Below are change in volume per atom, distance to the site's neighbours and density of states near the Fermi level of 8 point defects in crystals that contain carbon. They come from r2SCAN calculations run in VASP 6.6.1.

```
crystal,crystal structure,defect,change in volume (%),mean distance to neighbours (Å),DOS within 0.4 eV of the Fermi level (states/eV per atom)
Ti2CN,I4_1/amd,"As-doped, cell of 32 atoms",4.8,2.344,0.303
HfMoCN,P3m1,"P-doped, cell of 36 atoms",2.9,2.395,0.360
Ta3NbC4,Cmmm,"Pb-doped, cell of 32 atoms",2.6,2.342,0.318
Hf4CN3,R-3m,"B-doped, cell of 32 atoms",1.3,2.289,0.229
Hf2CN,R-3m,"O-doped, cell of 28 atoms",0.1,2.358,0.217
W2C,P-31m,16.7% Ti,-0.3,2.116,0.413
ZrTiC2,R-3m,"Hf-doped, cell of 28 atoms",-0.4,2.295,0.144
HfTiCN,I-4m2,"V-doped, cell of 32 atoms",-0.5,2.227,0.290
```

On the whole, the change in volume per atom follows the distance to the site's neighbours upward. One exception involves O-doped Hf2CN and Pb-doped Ta3NbC4. Of the two, O-doped Hf2CN has the larger distance to the site's neighbours, 2.358 Å to 2.342 Å. Its change in volume per atom, at 0.1 %, is smaller than the 2.6 % of Pb-doped Ta3NbC4. Of all entries, P-doped HfMoCN has the largest distance to the site's neighbours (2.395 Å). W2C with 16.7% Ti has the smallest (2.116 Å). A similar distance to the site's neighbours does not mean a similar change in volume per atom. As-doped Ti2CN and Pb-doped Ta3NbC4 have 2.344 Å and 2.342 Å, but 4.8 % and 2.6 %.